Calculations with HSEsol in VASP yield the minimum direct gaps of 15 crystals that contain lutetium, which the table collects. The structures entering these calculations are those obtained earlier by relaxation with r2SCAN. The mean atomic mass is not a result of the calculations but follows directly from the formula.

| crystal | structure | minimum direct gap (eV) | mean atomic mass (u) |
|---|---|---|---|
| Lu2AlGaO6 | Cm | 5.008 | 54 |
| La2Lu2N3F3 | Pm | 3.030 | 73 |
| LaLuAl2O6 | P-3m1 | 5.302 | 46 |
| Lu4Ti3O12 | R-3 | 4.149 | 54 |
| LuYAl2O6 | P-3m1 | 5.594 | 41 |
| LaLuO3 | P3m1 | 5.323 | 72 |
| LuCuHgAs2 | P3m1 | 0.225 | 118 |
| Lu2S3 | Pnma | 1.423 | 89 |
| LuYTaNbO8 | P2 | 5.273 | 55 |
| LuMgCuAs2 | P3m1 | 1.929 | 83 |
| Lu2NbAlO7 | Cm | 5.764 | 53 |
| LuTaO4 | P-4m2 | 4.168 | 70 |
| LuYV2O8 | I-4 | 4.218 | 41 |
| LuZnCuAs2 | P3m1 | 1.228 | 91 |
| LuCdCuAs2 | P3m1 | 1.000 | 100 |

The largest minimum direct gap in the table belongs to Lu2NbAlO7, the smallest minimum direct gap to LuCuHgAs2. In most cases, where the minimum direct gap is larger, the mean atomic mass is lower.

The tendency does not hold for LaLuO3 and LuYV2O8. Although LaLuO3 has a larger minimum direct gap (5.323 eV, compared with 4.218 eV), its mean atomic mass is higher: 72 u against 41 u. The 9 crystals that contain oxygen have a mean minimum direct gap of 4.978 eV, the others one of 1.472 eV.